In the table, calculated values of the band gap, formation energy and mean nearest-neighbour distance are given for 11 crystals of space group P-62c. The calculations were performed with the unnamed plane-wave code at the r2SCAN level. The mean atomic mass is not a result of the calculations but follows directly from the chemical formula.

| crystal | band gap (eV) | formation energy (eV/atom) | mean nearest-neighbour distance (Å) | mean atomic mass (u) |
|---|---|---|---|---|
| Mo3AsP2 | 0.0 | -0.5469 | 2.469 | 70.79 |
| Ta2NbP3 | 0.0 | -0.4726 | 2.431 | 91.29 |
| Ta2NbN3 | 0.0 | -1.3500 | 2.079 | 82.80 |
| Mo3As2P | 0.0 | -0.4030 | 2.510 | 78.11 |
| Ca3Ag3AsP2 | 0.0 | -0.8818 | 2.770 | 64.52 |
| BaInBO3F2 | 4.4 | -2.9326 | 1.839 | 43.62 |
| SrBe3O4 | 4.7 | -2.9911 | 1.696 | 22.33 |
| BaBe3O4 | 4.8 | -2.9453 | 1.729 | 28.55 |
| BaScBO3F2 | 5.6 | -3.5722 | 1.806 | 34.89 |
| BaGaBO3F2 | 6.0 | -3.0572 | 1.765 | 37.98 |
| BaAlBO3F2 | 7.2 | -3.4527 | 1.728 | 32.64 |

A higher formation energy is, in most cases, accompanied by a smaller band gap. Not every pair fits. For BaBe3O4 the formation energy is -2.9453 eV/atom and the band gap is 4.8 eV. For SrBe3O4 they are -2.9911 eV/atom and 4.7 eV. The band gap of BaBe3O4 is larger, although its formation energy is higher.